For this table we took 13 crystals that contain nitrogen and ran TPSS calculations in VASP 6.6.1 to get their mean nearest-neighbour distances. Unlike the other columns, the mean atomic mass needed no calculation, since the formula fixed it.

```
crystal	structure	mean atomic mass (u)	mean nearest-neighbour distance (Å)
TaNbN2	Imm2	75	2.231
Zr2HfN3	P-3m1	67	2.269
VN	WC type	32	2.060
TiNbWN3	Imm2	61	2.125
Al7GaN8	Pmm2	23	1.900
B2PN	R3m	17	1.695
InAlN2	P3m1	42	1.959
La3InN	Pm-3m	109	2.769
VMoN2	P312	44	2.100
Sc3GaN4	R-3m	33	2.216
NbWCN	Pmma	76	2.175
ZrHfNb2N4	P3m1	64	2.236
ZrCrN2	P-6	43	2.015
```

La3InN stood out with the largest mean nearest-neighbour distance of the set, 2.769 Å, and B2PN with the smallest mean nearest-neighbour distance, 1.695 Å. There was a rough trend: a higher mean atomic mass tended to come with a larger mean nearest-neighbour distance. VMoN2 and Sc3GaN4 were among the cases that broke the trend. With 44 u, VMoN2 had a mean atomic mass that was higher than the 33 u of Sc3GaN4, and still its mean nearest-neighbour distance of 2.100 Å was smaller than the 2.216 Å of Sc3GaN4.